## Table of mean nearest-neighbour distance and formation energy for crystals that contain molybdenum

The table below lists mean nearest-neighbour distance and formation energy for 11 crystals that contain molybdenum, calculated with MACE-MPA-0 in MACE. Whether all of these crystals can be made is not something these calculations can tell. Some exist only on paper.

```
crystal     structure  mean nearest-neighbour distance (Å)  formation energy (eV/atom)
NbCr2MoN2        P4mm                               2.0597                     -0.5795
MoB          I4_1/amd                               2.0925                     -0.5175
HfW3Mo2N6       P-3m1                               2.1928                     -0.4305
FeMoSi2          P2_1                               2.3407                     -0.3624
PtMo             Pmma                               2.7222                     -0.3329
Ta3Co2Mo         Fmm2                               2.5522                     -0.1981
TaMo2            Cmcm                               2.7256                     -0.1604
Nb3AlCuMo3         R3                               2.5854                     -0.0981
Nb2W3Mo2         C2/m                               2.7613                     -0.0607
Mo3C2            Pnma                               2.1683                     -0.0366
Re3Mo          I4/mmm                               2.7938                      0.1413
```

The highest formation energy in the table belongs to Re3Mo (0.1413 eV/atom), the lowest to NbCr2MoN2 (-0.5795 eV/atom). In most pairs of crystals, the one with the larger mean nearest-neighbour distance also has the higher formation energy. Compare PtMo and Mo3C2: mean nearest-neighbour distance 2.7222 Å and 2.1683 Å, formation energy -0.3329 eV/atom and -0.0366 eV/atom. Here the crystal with the larger mean nearest-neighbour distance has the lower formation energy, against the trend. With mean nearest-neighbour distances of 2.1928 Å and 2.1683 Å, HfW3Mo2N6 and Mo3C2 are close in mean nearest-neighbour distance, yet the formation energy is -0.4305 eV/atom for HfW3Mo2N6 and -0.0366 eV/atom for Mo3C2.